## Density and volume per atom: calculated values for crystals of three elements

This table gives calculated values of the density and volume per atom for 14 crystals of three elements, obtained with MACE-MPA-0 in MACE.

| crystal | structure | density (g/cm³) | volume per atom (Å³) |
|---|---|---|---|
| Nb3Co5Ni3 | Cm | 9.0 | 12.6 |
| Cu3AsP | P-6m2 | 5.6 | 17.7 |
| ScAl7N8 | Cm | 3.2 | 11.1 |
| Re2MoO9 | P-3m1 | 6.1 | 13.9 |
| CaCd2P2 | P-3m1 | 4.7 | 23.0 |
| BaSrSb | Imm2 | 4.7 | 40.7 |
| HfNb4N5 | I4/mmm | 9.2 | 11.2 |
| Sc5AlN6 | P-3m1 | 4.2 | 11.0 |
| Zr4Hf3Sn | Pmm2 | 9.3 | 22.7 |
| ScBN2 | R3m | 3.4 | 10.2 |
| Nb3W2Mo | P3m1 | 12.1 | 16.9 |
| AlInC | half-Heusler | 5.4 | 15.9 |
| Li2GaPt | F-43m | 8.2 | 14.0 |
| ZrFeH2 | Cmmm | 6.9 | 9.0 |

In this set of crystals, density and volume per atom appear to be unrelated. To obtain the density, divide the mean atomic mass by the volume per atom. If mass is given in u and volume in Å³, the factor 1.6605 converts the result to g/cm³.

Among the 4 crystals that contain nitrogen, the volume per atom averages 10.9 Å³, and among the others it averages 18.6 Å³. The volume per atom is largest for BaSrSb (40.7 Å³) and smallest for ZrFeH2 (9.0 Å³).